The density and formation energy of 17 crystals that contain calcium fill the table below. None of these numbers is measured. VASP 6.6.1 computes them all with PBE.

\begin{tabular}{lrrr}
\hline
crystal & structure & density (g/cm³) & formation energy (eV/atom) \\
\hline
Ca2Hg2SeC & P-6 & 7.04 & -0.095 \\
SrCaTaVO6 & Pmmm & 6.03 & -2.844 \\
CaFe2AsP & I4mm & 5.51 & -0.699 \\
CaMnTe2 & C2/m & 5.10 & -0.816 \\
Ca2ScBiO6 & P4/mmm & 5.05 & -2.235 \\
Ca8Bi3SbO2 & Amm2 & 4.88 & -1.549 \\
CaSnSe2 & R-3m & 4.75 & -1.188 \\
CaSbBr & Fmmm & 4.46 & -1.118 \\
Ca2TiNbO6 & P4/mmm & 4.24 & -2.955 \\
Ca8ZnCdO10 & R-3m & 4.00 & -2.589 \\
CaGa2Si2 & I4/mmm & 3.90 & -0.149 \\
Ca10ZnCdO12 & C2/m & 3.87 & -2.654 \\
CaZnSe2 & P3m1 & 3.71 & -1.145 \\
Ca2As & I4/mmm & 3.10 & -0.944 \\
Ca3SnS & Pm-3m & 3.00 & -1.109 \\
CaMgF4 & Cmmm & 2.82 & -3.687 \\
CaAl2Si2 & P-3m1 & 2.35 & -0.303 \\
\hline
\end{tabular}

Ca2Hg2SeC has the highest density in the table, 7.04 g/cm³, while CaAl2Si2 has the lowest, 2.35 g/cm³. The formation energy and the density show no clear relation in this table.